## Crystals that contain tellurium and their bulk modulus and band gap

The following table gives calculated values for the bulk modulus and band gap of 7 crystals that contain tellurium. All values come from r2SCAN calculations performed in the unnamed plane-wave code.

| crystal | structure | bulk modulus (GPa) | band gap (eV) |
|---|---|---|---|
| Li2CdSiTe4 | I-4 | 27.64 | 2.05 |
| Zn2AlAgTe4 | I-42m | 48.68 | 1.58 |
| BaZrAg2Te4 | Cmm2 | 21.41 | 1.54 |
| Sn4TeSeS6 | R3m | 41.93 | 0.58 |
| In2Cu2Te3S | C2 | 53.83 | 0.40 |
| Sn2TeSe | P4/mmm | 48.92 | 0.00 |
| ZrTe | NiAs type | 98.99 | 0.00 |

As a rule, those crystals whose band gap is larger have a bulk modulus that is lower. Not every crystal fits. Li2CdSiTe4 has a larger band gap than BaZrAg2Te4 (2.05 eV against 1.54 eV), but a higher bulk modulus (27.64 GPa against 21.41 GPa).